## Computed band gaps of crystals that contain oxygen

The table contains 8 crystals that contain oxygen together with their band gaps, which were calculated with PBE in Quantum ESPRESSO. The crystal structures used here had been relaxed beforehand with PBEsol. The mean atomic mass followed from the formula and was therefore not one of the calculated results.

```
crystal,structure,mean atomic mass (u),band gap (eV)
Ba2SnPbO6,Fm-3m,69.66,0.0
Zr2NbSiO8,I-4,35.95,0.0
HfMoO4,P2_1/c,56.41,0.0
ZrNbO4,R-3m,41.35,0.0
KLaZr2O6,P4/mmm,45.64,3.1
MgSnO3,Cm,38.20,1.8
Ta2O5,C2/c,63.13,3.2
Cd2Sb2O7,Fd-3m,52.76,0.6
```

Across the table, the mean atomic mass did not follow the band gap in any clear way.

The calculations did not establish whether all of the crystals can be synthesised, and some of them are known only on paper.